Unnamed-code calculations with HSE06 supplied the maximum atomic spin moment, change in volume per atom and gap between filled and empty levels of the 8 point defects in crystals that contain magnesium tabulated below.

| crystal | crystal structure | defect | max. spin moment of an atom (μB) | change in volume (%) | gap between filled and empty levels (eV) |
|---|---|---|---|---|---|
| MgMoO4 | C2/m | V-doped, cell of 24 atoms | 0.48 | -1.03 | 1.808 |
| MgWO4 | P2/c | Cu-doped, cell of 24 atoms | 0.81 | 0.11 | 3.136 |
| BaMgF4 | Cmc2_1 | Cu-doped, cell of 24 atoms | 0.84 | 0.12 | 4.887 |
| Mg2CdSe3 | Cc | 5.56% As | 0.44 | 0.35 | 0.967 |
| Mg2InSbN4 | Pmn2_1 | Na-doped, cell of 64 atoms | 0.69 | 0.99 | 1.231 |
| Mg2AlAgS4 | I-42m | Na-doped, cell of 40 atoms | 0.07 | 1.11 | 0.094 |
| MgVO3 | Cmcm | S-doped, cell of 40 atoms | 0.94 | 2.04 | 3.330 |
| Mg2GaCuSe4 | I-42m | I-doped, cell of 40 atoms | 0.26 | 2.39 | 0.278 |

A larger maximum atomic spin moment goes, on the whole, with a larger gap between filled and empty levels. Compared with V-doped MgMoO4, Na-doped Mg2InSbN4 has a larger maximum atomic spin moment, 0.69 μB against 0.48 μB. Even so, its gap between filled and empty levels of 1.231 eV is smaller than that of V-doped MgMoO4, 1.808 eV. In this set the maximum atomic spin moment is largest for S-doped MgVO3 (0.94 μB) and smallest for Na-doped Mg2AlAgS4 (0.07 μB). Averaged over the 3 crystals that contain oxygen, the maximum atomic spin moment is 0.74 μB, against 0.46 μB for the rest.